The table lists the elastic constant C13, bulk modulus and minimum optical phonon frequency of 15 crystals that contain silicon, calculated with MACE-MPA-0 in MACE. The column with the mean atomic mass follows from the formula alone.

```
crystal      structure  C13 (GPa)  mean atomic mass (u)  bulk modulus (GPa)  min. optical phonon at Γ (cm⁻¹)
Si6Ge5Sn          P3m1      41.92                  54.2               74.61                               43
TiVSi2          P4/mmm      15.76                  38.7              113.78                               26
ZrSi5Ge2C4          R3      65.24                  35.4              117.08                              102
MnFeSi        P6_3/mmc      44.72                  46.3              132.50                             -150
Si3GeC2          I-4m2     111.02                  30.2              143.90                              141
TiNbSi4         I4/mmm     122.81                  42.2              144.72                             -126
TiPdSi           P-62m     134.50                  60.8              151.30                              104
ZrHfSiC         P4/mmm      44.77                  77.5              152.96                              -64
HfSiC2          P6_3mc     113.33                  57.6              154.40                               28
CoNi2Pt3Si3       P3m1     143.06                  94.0              165.11                               33
CoNiPdSi6         P3m1     142.67                  43.6              167.99                               51
TiWSiC             R3m     119.39                  68.0              186.69                              134
CoPtSi            P3m1     157.76                  94.0              188.71                               98
ZrNiRuSi2        I-4m2     164.11                  61.4              196.23                              122
HfCo6Si6        P6/mmm     111.67                  53.9              202.56                              -63
```

HfCo6Si6 shows the highest bulk modulus in the table, 202.56 GPa, while Si6Ge5Sn shows the lowest, 74.61 GPa. In general, the bulk modulus is higher where the elastic constant C13 is higher. The tendency fails for CoNi2Pt3Si3 and HfCo6Si6. Although CoNi2Pt3Si3 has the higher elastic constant C13, 143.06 GPa against 111.67 GPa, its bulk modulus of 165.11 GPa is lower than the 202.56 GPa of HfCo6Si6. The mean bulk modulus is 111.86 GPa for the 3 crystals that contain germanium and 163.08 GPa for all others. Si3GeC2 and HfCo6Si6 have almost the same elastic constant C13 (111.02 GPa and 111.67 GPa) but clearly different bulk modulus (143.90 GPa and 202.56 GPa). A negative frequency in this table stands for an imaginary phonon mode, which shows that the structure as listed is not stable.